Calculations with PBE in the unnamed code were made for 14 point defects in crystals that contain iron, and the maximum atomic spin moment, distance to the site's neighbours, density of states near the Fermi level and substitution energy obtained from them are listed below.

```json
[
  {"crystal": "Fe3CoNi2", "crystal structure": "Pmmm", "defect": "Zn-doped, cell of 36 atoms", "max. spin moment of an atom (μB)": 2.643, "mean distance to neighbours (Å)": 2.5576, "DOS within 0.4 eV of the Fermi level (states/eV per atom)": 0.95, "substitution energy (eV)": 0.130},
  {"crystal": "Fe4Co3Ni", "crystal structure": "Im-3m", "defect": "Zn-doped, cell of 32 atoms", "max. spin moment of an atom (μB)": 2.774, "mean distance to neighbours (Å)": 2.4983, "DOS within 0.4 eV of the Fermi level (states/eV per atom)": 0.89, "substitution energy (eV)": 0.244},
  {"crystal": "FeNi2", "crystal structure": "I4/mmm", "defect": "Pt-doped, cell of 27 atoms", "max. spin moment of an atom (μB)": 2.737, "mean distance to neighbours (Å)": 2.5597, "DOS within 0.4 eV of the Fermi level (states/eV per atom)": 1.00, "substitution energy (eV)": -0.235},
  {"crystal": "FeSb3", "crystal structure": "Im-3", "defect": "Ge-doped, cell of 32 atoms", "max. spin moment of an atom (μB)": 1.096, "mean distance to neighbours (Å)": 2.3313, "DOS within 0.4 eV of the Fermi level (states/eV per atom)": 0.71, "substitution energy (eV)": 0.385},
  {"crystal": "FeNi3", "crystal structure": "I4/mmm", "defect": "Mn-doped, cell of 32 atoms", "max. spin moment of an atom (μB)": 3.143, "mean distance to neighbours (Å)": 2.5216, "DOS within 0.4 eV of the Fermi level (states/eV per atom)": 0.99, "substitution energy (eV)": -0.019},
  {"crystal": "Fe4AsP", "crystal structure": "P4mm", "defect": "Ge-doped, cell of 24 atoms", "max. spin moment of an atom (μB)": 2.216, "mean distance to neighbours (Å)": 2.4570, "DOS within 0.4 eV of the Fermi level (states/eV per atom)": 1.00, "substitution energy (eV)": 0.216},
  {"crystal": "FeNiB2", "crystal structure": "Pmn2_1", "defect": "C-doped, cell of 32 atoms", "max. spin moment of an atom (μB)": 0.616, "mean distance to neighbours (Å)": 2.0599, "DOS within 0.4 eV of the Fermi level (states/eV per atom)": 0.53, "substitution energy (eV)": 1.965},
  {"crystal": "VFeB2", "crystal structure": "Amm2", "defect": "Pt-doped, cell of 28 atoms", "max. spin moment of an atom (μB)": 1.688, "mean distance to neighbours (Å)": 2.2881, "DOS within 0.4 eV of the Fermi level (states/eV per atom)": 0.58, "substitution energy (eV)": 1.306},
  {"crystal": "FePd", "crystal structure": "R-3m", "defect": "Mn-doped, cell of 32 atoms", "max. spin moment of an atom (μB)": 3.667, "mean distance to neighbours (Å)": 2.7413, "DOS within 0.4 eV of the Fermi level (states/eV per atom)": 0.97, "substitution energy (eV)": -0.001},
  {"crystal": "FeNi6Pt", "crystal structure": "P4/mmm", "defect": "Ir-doped, cell of 32 atoms", "max. spin moment of an atom (μB)": 2.892, "mean distance to neighbours (Å)": 2.5575, "DOS within 0.4 eV of the Fermi level (states/eV per atom)": 1.21, "substitution energy (eV)": 0.454},
  {"crystal": "FeReAs", "crystal structure": "P-62m", "defect": "Ge-doped, cell of 27 atoms", "max. spin moment of an atom (μB)": 0.121, "mean distance to neighbours (Å)": 2.2859, "DOS within 0.4 eV of the Fermi level (states/eV per atom)": 0.83, "substitution energy (eV)": -0.019},
  {"crystal": "HfFe2", "crystal structure": "cubic Laves", "defect": "Co-doped, cell of 24 atoms", "max. spin moment of an atom (μB)": 1.941, "mean distance to neighbours (Å)": 2.4736, "DOS within 0.4 eV of the Fermi level (states/eV per atom)": 0.83, "substitution energy (eV)": 0.014},
  {"crystal": "Fe", "crystal structure": "I4/mmm", "defect": "Pt-doped, cell of 32 atoms", "max. spin moment of an atom (μB)": 1.773, "mean distance to neighbours (Å)": 2.5566, "DOS within 0.4 eV of the Fermi level (states/eV per atom)": 1.28, "substitution energy (eV)": 0.036},
  {"crystal": "FeNi4", "crystal structure": "I4/m", "defect": "Co-doped, cell of 30 atoms", "max. spin moment of an atom (μB)": 2.802, "mean distance to neighbours (Å)": 2.4974, "DOS within 0.4 eV of the Fermi level (states/eV per atom)": 1.15, "substitution energy (eV)": 0.054}
]
```

The values of the density of states near the Fermi level spanned the range between C-doped FeNiB2, with 0.53 states/eV per atom, and Pt-doped Fe, with 1.28 states/eV per atom. As a tendency, the distance to the site's neighbours increased along with the density of states near the Fermi level across the table. This did not hold for Co-doped FeNi4 and Zn-doped Fe3CoNi2. The density of states near the Fermi level of Co-doped FeNi4 was higher (1.15 states/eV per atom against 0.95 states/eV per atom), while its distance to the site's neighbours was smaller (2.4974 Å against 2.5576 Å).

All defects were treated as neutral. Their energies were given for atoms exchanged with the pure elements.